## Change in volume per atom, substitution energy and distance to the site's neighbours calculated for point defects in crystals that contain oxygen

Here we turn to 11 point defects in crystals that contain oxygen, whose change in volume per atom, substitution energy and distance to the site's neighbours were calculated with SevenNet-l3i5. All calculations were made in SevenNet, and the table below sets out the results.

```
crystal,crystal structure,defect,change in volume (%),substitution energy (eV),mean distance to neighbours (Å)
Mg3AlGaO6,R3m,"Cl-doped, cell of 44 atoms",4.00,6.4,2.12
InGaZnO4,R3m,"Hg-doped, cell of 28 atoms",3.97,5.2,2.19
La2O3,P6/mmm,"N-doped, +2% biaxial strain in the (0001) plane, cell of 30 atoms",0.08,4.9,2.46
In2Si2O7,Fd-3m,"H-doped, cell of 44 atoms",-0.33,3.9,2.01
PtIrO4,Cmmm,"Cl-doped, cell of 24 atoms",3.24,2.6,2.19
Sc2Ge2O7,C2/m,"Sn-doped, cell of 33 atoms",1.99,1.0,1.97
ScAlBi2O6,R-3,"Pb-doped, cell of 40 atoms",-0.10,0.6,2.65
LuYO3,P3m1,"Sc-doped, cell of 30 atoms",-0.65,0.5,2.06
Ba4Ta2O9,P6_3/m,"La-doped, cell of 30 atoms",-2.92,-1.1,2.40
HgSb2O6,P-31m,"Si-doped, cell of 27 atoms",-5.15,-2.1,1.82
Tl3AsO4,P6_3,"Si-doped, cell of 32 atoms",-2.34,-3.3,1.66
```

A larger change in volume per atom mostly goes together with a higher substitution energy in this table, although some crystals depart from this. Exceptions exist, and Cl-doped PtIrO4 and N-doped La2O3 provide one. Although Cl-doped PtIrO4 has the larger change in volume per atom of the two, 3.24 % against 0.08 %, its substitution energy of 2.6 eV is lower than that of N-doped La2O3, 4.9 eV.